### Computed density of states near the Fermi level and formation energy of crystals of two elements

This file holds density of states near the Fermi level and formation energy for 10 crystals of two elements. The values come from LDA calculations run in VASP 6.6.1. The column for mean atomic mass is taken from the formula. No calculation was needed for it.

\begin{tabular}{lrrrr}
\hline
crystal & structure & mean atomic mass (u) & DOS within 0.2 eV of the Fermi level (states/eV per atom) & formation energy (eV/atom) \\
\hline
Ge3C & P6\_3mc & 57.5 & 0.18 & 0.566 \\
Ag3Au & C2/m & 130.1 & 0.25 & -0.031 \\
Al3Ru2 & I4/mmm & 56.6 & 0.27 & -0.680 \\
MgSn & Pmmn & 71.5 & 0.47 & -0.120 \\
VSi2 & Fddd & 35.7 & 0.49 & -0.547 \\
Zr2Au & I4/mmm & 126.5 & 0.54 & -0.444 \\
TiMo3 & P4/mmm & 83.9 & 0.66 & -0.142 \\
ScPd3 & Cu3Au type & 91.1 & 0.66 & -0.883 \\
VSi3 & I4/mmm & 33.8 & 0.76 & 0.036 \\
CuIr & Cmmm & 127.9 & 0.95 & 0.218 \\
\hline
\end{tabular}

The highest density of states near the Fermi level belongs to CuIr (0.95 states/eV per atom). The lowest density of states near the Fermi level belongs to Ge3C (0.18 states/eV per atom). In this table, the density of states near the Fermi level says little about the mean atomic mass.